# Computed minimum direct gap, electron affinity and ionisation energy of selected sheets that contain oxygen

For 6 sheets that contain oxygen, the minimum direct gap, electron affinity and ionisation energy were calculated with LAK using VASP 6.6.1, and the results are given below. All structures used here had first been relaxed with rev-vdW-DF2.

```
crystal          form  minimum direct gap (eV)  electron affinity (eV)  ionisation energy (eV)
PdSeO3       2 layers                      1.7                    3.99                     5.5
ScHO2        3 layers                      4.8                    0.81                     5.6
PbHClO       2 layers                      3.6                    2.57                     6.2
PbC2O4   single layer                      3.5                    2.63                     6.1
ZnPtO2       2 layers                      1.3                    4.70                     5.9
PbO          2 layers                      2.5                    1.99                     4.4
```

The electron affinity and the minimum direct gap tend to move in opposite directions: a larger electron affinity usually goes with a smaller minimum direct gap. Compared with PbO, PbHClO has a larger electron affinity (2.57 eV against 1.99 eV) but a larger minimum direct gap (3.6 eV against 2.5 eV), which runs against the trend. The electron affinity of ZnPtO2, 4.70 eV, is the largest value in the table, and that of ScHO2, 0.81 eV, is the smallest.